### Films with (10-10) faces: electron affinity, band gap and ionisation energy

The data set contains 6 films with (10-10) faces. For each, the electron affinity, band gap and ionisation energy were calculated with revTPSS, using VASP. Before the present calculations, each structure was relaxed with PBE.

\begin{tabular}{lrrrrr}
\hline
crystal & crystal structure & film & electron affinity (eV) & band gap (eV) & ionisation energy (eV) \\
\hline
BN(10-10) & wurtzite & 8.9 Å & 2.48 & 3.823 & 6.3 \\
AlN(10-10) & wurtzite & 10.8 Å & 2.91 & 2.731 & 5.6 \\
Si3Sn(10-10) & P-3m1 & 14.0 Å, H-capped & 4.04 & 0.192 & 4.2 \\
Sc2GaN3(10-10) & P-3m1 & 8.2 Å & 3.37 & 0.823 & 4.2 \\
NaS(10-10) & P-62m & 17.7 Å & 3.24 & 0.581 & 3.8 \\
BaLiBi(10-10) & P-62m & 14.5 Å & 2.01 & 0.541 & 2.6 \\
\hline
\end{tabular}

The band gap and the ionisation energy broadly increase together: where the band gap is larger, the ionisation energy is usually higher. NaS(10-10) and Si3Sn(10-10) run against the tendency: with a band gap of 0.581 eV against 0.192 eV, NaS(10-10) has the larger band gap, whereas its ionisation energy, 3.8 eV against 4.2 eV, is lower.